Using FLEUR MaX-R8.1 with PBE, we obtained the band gaps of 13 crystals of space group P2_1/c, listed in the table below. Mean atomic masses are taken from the formulas and do not depend on the calculations.

```
crystal  mean atomic mass (u)  band gap (eV)
SiGeO4                     27            2.7
Na2ZnS2                    35            2.3
CoSb2                     101            0.0
Al9Ir2                     57            0.0
BaMgTe4                   112            1.0
Cs2Se                     115            1.8
CaMgTe4                    96            1.4
HgSb4                     138            0.2
ZrHfO4                     56            3.7
SrMgTe4                   104            1.4
RhSi                       65            0.0
CdSb4                     120            0.0
TiVO4                      27            0.0
```

The mean atomic mass and the band gap show no clear relation in this table. Among the 3 crystals that contain antimony, the band gap averages 0.1 eV. Outside this group the average is 1.4 eV.